# Calculated minimum optical phonon frequency, lattice parameter c and density of crystals of space group R-3m that contain chlorine

Using MACE-MPA-0+D3(BJ) in MACE 0.3.16, we obtained the minimum optical phonon frequency, lattice parameter c and density of 7 crystals of space group R-3m that contain chlorine. The table shows them.

| crystal | min. optical phonon at Γ (cm⁻¹) | c (Å) | density (g/cm³) |
|---|---|---|---|
| HfNCl | 101 | 27.5212 | 7.464 |
| La2GeCl2 | 67 | 26.9701 | 4.768 |
| LiAgCl2 | 73 | 18.6765 | 4.149 |
| CdCl2 | 120 | 17.3065 | 4.101 |
| NiCl2 | 155 | 18.0316 | 3.455 |
| K2BrCl | 84 | 22.3029 | 2.424 |
| MgCl2 | 155 | 17.2767 | 2.408 |

Minimum optical phonon frequency and lattice parameter c mostly run in opposite directions. A higher minimum optical phonon frequency usually comes with a smaller lattice parameter c. An exception is HfNCl. Its minimum optical phonon frequency of 101 cm⁻¹ is higher than the 73 cm⁻¹ of LiAgCl2. Its lattice parameter c of 27.5212 Å is larger than the 18.6765 Å of LiAgCl2.